The calculations used MACE-MPA-0 as implemented in MACE. They were carried out for 21 gallium-doped crystals. The table gives the resulting substitution energy and distance to the site's neighbours.

```
crystal,crystal structure,defect,substitution energy (eV),mean distance to neighbours (Å)
AuPt3,Cmmm,"Ga-doped, cell of 32 atoms",-1.91,2.782
Nb3In,Pm-3n,"Ga-doped, cell of 32 atoms",-0.82,2.872
MnZn,CsCl type,"Ga-doped, cell of 32 atoms",-0.39,2.604
ZnSnAs2,I-42d,"Ga-doped, cell of 32 atoms",-0.32,2.511
CaAl2,cubic Laves,"Ga-doped, cell of 24 atoms",-0.23,2.824
Hf4Al3,P6/mmm,"Ga-doped, cell of 28 atoms",-0.14,2.925
YAl2,cubic Laves,"Ga-doped, cell of 24 atoms",-0.10,2.789
Al3BiSbAs,P3m1,"Ga-doped, cell of 24 atoms",0.02,2.616
AlAg,Pm,"Ga-doped, cell of 32 atoms",0.08,2.887
CuSn,NiAs type,"Ga-doped, cell of 32 atoms",0.09,2.663
Si,I4_1/amd,"Ga-doped, cell of 32 atoms",0.18,2.624
CdAs2,I4_122,"Ga-doped, cell of 24 atoms",0.18,2.636
Al2Ni,I4/mmm,"Ga-doped, cell of 27 atoms",0.20,2.639
HfGeO4,Cmmm,"Ga-doped, cell of 24 atoms",0.46,2.035
AlCo,CsCl type,"Ga-doped, cell of 32 atoms",0.64,2.469
Mg2GeSnO6,R3,"Ga-doped, cell of 40 atoms",0.75,2.038
MnSiN2,Pna2_1,"Ga-doped, cell of 32 atoms",2.10,1.939
Si3Ge3N8,R3,"Ga-doped, cell of 28 atoms",2.14,1.942
Si4GeSnN8,Pm,"Ga-doped, cell of 28 atoms",3.06,1.877
BeF2,P3_121,"Ga-doped, cell of 27 atoms",4.14,1.985
Mg2TiGeO6,R3,"Ga-doped, cell of 40 atoms",4.69,2.027
```

Ga-doped Hf4Al3 has the largest distance to the site's neighbours of the table, 2.925 Å. Ga-doped Si4GeSnN8 has the smallest, 1.877 Å. The substitution energy and the distance to the site's neighbours tend to move in opposite directions. This holds for most entries. Compare Ga-doped AlAg with Ga-doped MnZn. Ga-doped AlAg has the higher substitution energy of the two, 0.08 eV against −0.39 eV. Its distance to the site's neighbours is still larger, 2.887 Å against 2.604 Å. This pair is an exception. Ga-doped CuSn and Ga-doped ZnSnAs2 likewise contradict the tendency. Of the two, Ga-doped CuSn has the higher substitution energy (0.09 eV versus −0.32 eV). The distance to the site's neighbours of Ga-doped CuSn (2.663 Å) is still larger than that of Ga-doped ZnSnAs2 (2.511 Å). Split the table into the 3 crystals that contain nitrogen and the others. The mean distance to the site's neighbours is 1.919 Å in the first group. It is 2.551 Å in the second.

The defects are neutral. Their energies refer to atoms exchanged with the pure elements.